Computed refractive index at 589 nm and band gap in crystals of space group I-4

The table below lists the refractive index at 589 nm and band gap of 8 crystals of space group I-4, which I calculated with r2SCAN in VASP. Calculations of this kind did not show whether all of these crystals can be made, and some of them exist only on paper.

| crystal | refractive index at 589 nm | band gap (eV) |
|---|---|---|
| TiGeO4 | 1.70 | 4.578 |
| MgAg2SnSe4 | 2.90 | 0.739 |
| GeSnO4 | 1.71 | 3.428 |
| AlAg2BS4 | 2.66 | 2.555 |
| AlGaAg2Se4 | 2.94 | 1.278 |
| MgAg2GeSe4 | 3.20 | 0.969 |
| NaAlAgBS4 | 2.45 | 2.750 |
| GeCO4 | 1.74 | 5.345 |

Crystals with a higher refractive index at 589 nm mostly had a smaller band gap. One exception was AlGaAg2Se4: its refractive index at 589 nm was higher than that of MgAg2SnSe4 (2.94 against 2.90), yet its band gap was larger (1.278 eV against 0.739 eV). Taking only the 3 crystals that contain oxygen, I got a mean refractive index at 589 nm of 1.72. The others gave a mean of 2.83.